Calculated effective electron masses for crystals of space group Pm

10 crystals of space group Pm were calculated with r2SCAN in VASP 6.6.1. The table gives their effective electron masses. The column of mean atomic mass was taken from the formulas, not computed.

```
crystal        electron mass (mₑ)  mean atomic mass (u)
Sc3Al3B2N8                  0.433                  21.8
Ge2SiN4                     0.328                  32.8
La2Sc2N3F3                  0.955                  46.7
ZnGa2SnN4                   0.109                  47.4
Y2Sc3In3N8                  0.309                  48.1
Mg2BeCd2HgS6                0.228                  56.3
Al2GaIn3As6                 0.062                  76.5
Mg2BeCd2HgSe6               0.155                  79.7
Cd10Te3Se5S2                0.097                  98.3
Mg2BeCd2HgTe6               0.147                 104.1
```

Of all entries, La2Sc2N3F3 reaches the largest effective electron mass (0.955 mₑ), while Al2GaIn3As6 has the smallest (0.062 mₑ). As a rule, the entries with higher mean atomic masses show smaller effective electron masses. The trend breaks for Mg2BeCd2HgTe6 and Al2GaIn3As6. Although the mean atomic mass of Mg2BeCd2HgTe6 is higher, at 104.1 u against 76.5 u, its effective electron mass of 0.147 mₑ is larger than the 0.062 mₑ of Al2GaIn3As6. A pair close in mean atomic mass is La2Sc2N3F3 and ZnGa2SnN4 (46.7 u, 47.4 u). Their effective electron masses are 0.955 mₑ and 0.109 mₑ.